# Substitution energy and change in volume per atom of nitrogen-doped crystals

The table below lists the substitution energy and change in volume per atom of 15 nitrogen-doped crystals, as calculated with r2SCAN+D3(BJ) in VASP.

| crystal | crystal structure | defect | substitution energy (eV) | change in volume (%) |
|---|---|---|---|---|
| Mo4TeSe5S2 | P3m1 | N-doped, cell of 36 atoms | 1.98 | −0.94 |
| W2Mo2TeS7 | P3m1 | N-doped, cell of 36 atoms | 1.96 | −1.07 |
| TiMoS4 | P-6m2 | N-doped, cell of 24 atoms | 0.95 | 0.03 |
| TiPtS4 | P-3m1 | N-doped, cell of 24 atoms | 1.42 | −4.39 |
| TaWS4 | P-3m1 | N-doped, cell of 36 atoms | 1.34 | −0.57 |
| Mo2Se3S | P3m1 | N-doped, cell of 24 atoms | 1.88 | −1.23 |
| VWSe2S2 | P3m1 | N-doped, cell of 24 atoms | 1.64 | −1.13 |
| TaReMo2S8 | Pmm2 | N-doped, cell of 24 atoms | 1.37 | −0.85 |
| GaInSeS | R3m | N-doped, cell of 32 atoms | 2.85 | −1.86 |
| Ta2CuS4 | P3m1 | N-doped, cell of 28 atoms | 1.48 | −1.47 |
| ZrSnSeS3 | P3m1 | N-doped, cell of 24 atoms | 2.54 | −1.80 |
| AlClO | Pmmn | N-doped, cell of 24 atoms | 5.55 | 0.94 |
| Pt3Te2Se2S2 | P3m1 | N-doped, cell of 36 atoms | 3.52 | −2.17 |
| MoTeS | P6_3mc | N-doped, cell of 24 atoms | 1.89 | −0.96 |
| ZrHf2Se4S2 | Cm | N-doped, cell of 27 atoms | 0.93 | −2.30 |

The largest change in volume per atom in the table is found for N-doped AlClO (0.94 %), the smallest for N-doped TiPtS4 (−4.39 %). No clear relation between the substitution energy and the change in volume per atom is seen in this table.

All defects were treated as neutral. Their energies are given for atoms exchanged with the pure elements.